## Tabulated distance to the site's neighbours and change in volume per atom of point defects in crystals that contain boron

Listed below are 15 point defects in crystals that contain boron together with their distance to the site's neighbours and change in volume per atom, as calculated with PBE using VASP 6.6.1.

```
crystal    crystal structure                                                             defect  mean distance to neighbours (Å)  change in volume (%)
Mg3FeB8                 Cmmm                                         Zn-doped, cell of 24 atoms                            2.443                  -0.1
B6As                    R-3m                                                            8.33% C                            1.789                  -0.8
InBO3                   R-3c                                                           12.5% Si                            1.605                   3.1
Al2GaBAs4                 Pm                                         Si-doped, cell of 32 atoms                            2.479                   2.7
Mg2B2O5                  P-1                                                              10% N                            1.416                   1.6
HfTiBN                   R3m                                                           14.3% Se                            2.524                   4.0
AlGa3B2P6                 Pm                                                            16.7% C                            1.931                  -9.0
B3SbAs2                   Cm                                          S-doped, cell of 36 atoms                            2.204                   0.2
ZrAlB4                  Pmmm  Ti-doped, +1% biaxial strain in the (001) plane, cell of 24 atoms                            2.464                  -0.7
GaB4P5                    Cm                                         Te-doped, cell of 30 atoms                            2.282                   3.1
Al2BAs3                 P3m1                                         Si-doped, cell of 24 atoms                            2.004                  -0.6
AlGa2B2P5                R3m                                         Sn-doped, cell of 30 atoms                            2.510                   2.4
TaB2                  P6/mmm                 6.25% P, +0.75% biaxial strain in the (0001) plane                            1.913                   2.6
ScBO3                   R-3c                                         Ge-doped, cell of 30 atoms                            1.815                   3.2
AlB3N4                    Cm                                                           12.5% Si                            2.053                  16.5
```

With 2.524 Å, the distance to the site's neighbours of HfTiBN with 14.3% Se is the largest in the table. That of Mg2B2O5 with 10% N, 1.416 Å, is the smallest. The values in the table reveal no clear connection between distance to the site's neighbours and change in volume per atom.